**Notes on films that contain titanium: work function and surface energy**

The table below covers 8 films that contain titanium. Its columns give the work function and surface energy. None of these values was measured. They come from r2SCAN+D3(BJ) calculations in the unnamed plane-wave code.

<table>
<tr><th>crystal</th><th>crystal structure</th><th>film</th><th>work function (eV)</th><th>surface energy (J/m²)</th></tr>
<tr><td>TiAlCu2(110)</td><td>Heusler</td><td>4.2 Å</td><td>4.4</td><td>2.313</td></tr>
<tr><td>Ti4Al5Ag(110)</td><td>P4/mmm</td><td>8.0 Å</td><td>4.2</td><td>2.012</td></tr>
<tr><td>TiSi2(110)</td><td>Fddd</td><td>8.2 Å</td><td>4.0</td><td>2.743</td></tr>
<tr><td>TiV2C2(11-20)</td><td>R-3m</td><td>8.8 Å</td><td>3.5</td><td>3.975</td></tr>
<tr><td>Ti6NO2(11-20)</td><td>P-31m</td><td>5.1 Å</td><td>3.5</td><td>3.151</td></tr>
<tr><td>TiMoN(110)</td><td>I4_1md</td><td>7.4 Å</td><td>3.4</td><td>3.409</td></tr>
<tr><td>Ti2AlO5(001)</td><td>Cmcm</td><td>19.3 Å</td><td>3.2</td><td>1.867</td></tr>
<tr><td>ZrTiSi2(010)</td><td>Pmn2_1</td><td>20.1 Å</td><td>2.5</td><td>2.945</td></tr>
</table>

Sort the crystals by the surface energy, and the work function shows no clear pattern. The work function spans a range from 2.5 eV for ZrTiSi2(010) to 4.4 eV for TiAlCu2(110). The 3 crystals that contain aluminium have a mean work function of 3.9 eV. For the others the mean is 3.4 eV.